Calculated density and formation energy for crystals of three elements

We calculated the density and formation energy of 10 crystals of three elements with MACE-MPA-0+D3(BJ). The runs were done in MACE. The table below collects the results.

| crystal | density (g/cm³) | formation energy (eV/atom) |
|---|---|---|
| ZnSnN2 (R3m) | 6.4 | 0.00 |
| In2TeSe (P-3m1) | 5.5 | -0.37 |
| GaInSe2 (P-3m1) | 5.2 | -0.53 |
| ScInN2 (Pmmn) | 6.6 | -0.98 |
| K2HgO2 (I4/mmm) | 4.8 | -1.25 |
| Na2SeO3 (P321) | 3.4 | -1.63 |
| Hf2GeO6 (C222) | 4.4 | -2.85 |
| MgTiO3 (P4mm) | 3.2 | -2.91 |
| NaYO2 (R-3m) | 4.3 | -3.02 |
| ZrSiO4 (Cmmm) | 4.9 | -3.06 |

At 0.00 eV/atom, ZnSnN2 shows the highest formation energy of the set. ZrSiO4 shows the lowest, with -3.06 eV/atom. In most cases, the crystals with a higher density also have a higher formation energy.

ZrSiO4 and Na2SeO3 run against this trend. ZrSiO4 has the higher density (4.9 g/cm³ against 3.4 g/cm³). Yet its formation energy is lower (-3.06 eV/atom against -1.63 eV/atom). ScInN2 and In2TeSe form one more exception. The higher density belongs to ScInN2 (6.6 g/cm³, compared with 5.5 g/cm³ for In2TeSe). The formation energy of ScInN2, at -0.98 eV/atom, is lower than the -0.37 eV/atom found for In2TeSe.